# Maximum atomic spin moment and density of states near the Fermi level of crystals of three elements

The table below holds 7 crystals of three elements. Its columns give the maximum atomic spin moment and density of states near the Fermi level. The values come from calculations with PBE in CP2K. The crystal structures were relaxed beforehand with PBEsol. The mean atomic mass is not a calculated result. It follows directly from the formula.

```
crystal           structure  max. spin moment of an atom (μB)  DOS within 0.2 eV of the Fermi level (states/eV per atom)  mean atomic mass (u)
MnAlIn                 Fmmm                              2.25                                                       0.58                    66
MnFe2Co                Immm                              2.18                                                       0.90                    56
Fe3Ni2Re3              Amm2                              1.83                                                       0.91                   105
LaMnO3     cubic perovskite                              3.53                                                       0.21                    48
TiNi2W               P4/mmm                              0.25                                                       0.92                    87
LaTiPb4              P6/mmm                              0.00                                                       1.34                   169
KMnSe2                 C2/c                              3.39                                                       0.45                    63
```

The maximum atomic spin moment is largest for LaMnO3 (3.53 μB). It is smallest for LaTiPb4 (0.00 μB). Ordering by density of states near the Fermi level reverses the order by maximum atomic spin moment exactly. Split the table into two groups. The 4 crystals that contain manganese average 2.84 μB in maximum atomic spin moment. The rest average 0.69 μB.